### Effective hole mass and band gap of crystals of space group C222_1 that contain arsenic: calculated values

The following table holds the effective hole mass and band gap of 6 crystals of space group C222_1 that contain arsenic. The values come from calculations in VASP with PBEsol. The mean atomic mass follows from the chemical formula and is not a result of the calculations.

```
crystal    mean atomic mass (u)  hole mass (mₑ)  band gap (eV)
LaAs3O9                   39.05           2.553          2.977
Al3AsP2                   36.30           0.307          1.369
Al3SbAsP                  51.43           0.243          0.976
Al3SbAs2                  58.76           0.208          1.199
AlGaInAs3                 72.72           0.093          0.528
AlIn2As3                  80.23           0.085          0.361
```

The effective hole mass and the band gap tend to rise together: where the effective hole mass is larger, the band gap is mostly larger as well. Compared with Al3SbAs2, Al3SbAsP has a larger effective hole mass (0.243 mₑ against 0.208 mₑ) but a band gap that is smaller (0.976 eV against 1.199 eV). This pair runs against the tendency. The band gap is largest for LaAs3O9, at 2.977 eV, and smallest for AlIn2As3, at 0.361 eV. PBEsol usually gives band gaps below the measured values.